### Calculated density and volume per atom for crystals of two elements

Below are 17 crystals of two elements. For each one, the table gives density and volume per atom. The values come from rev-vdW-DF2 calculations in CP2K 2026.2.

```
crystal,structure,density (g/cm³),volume per atom (Å³)
HfN,rock salt,13.9,11.5
Ge3Sn,R3m,5.1,27.3
GeSe,R3m,5.3,23.9
CaF2,fluorite,3.1,13.7
Hg2O,Pn-3m,9.6,24.1
SeS3,Cmc2_1,3.3,21.7
GeC,Pmma,5.5,12.7
WTe2,P6_3/mmc,9.2,26.6
ZrS2,CdI2 type,3.8,22.4
RbO,P6_3/mmc,4.0,20.9
CaHg,CsCl type,7.5,26.8
Mg3As2,Pn-3m,3.0,24.6
TeSe3,Cmmm,6.0,25.4
CoB,Cmcm,7.5,7.8
CoSi2,fluorite,5.0,12.8
Li2Cu,R3m,3.0,14.5
CaPt2,cubic Laves,12.6,18.8
```

Sorting by density gives no clear order in volume per atom. The two look unrelated in this set. The density follows from two numbers: the mean atomic mass in u and the volume per atom in Å³. Divide the first by the second and multiply by 1.6605. This gives g/cm³.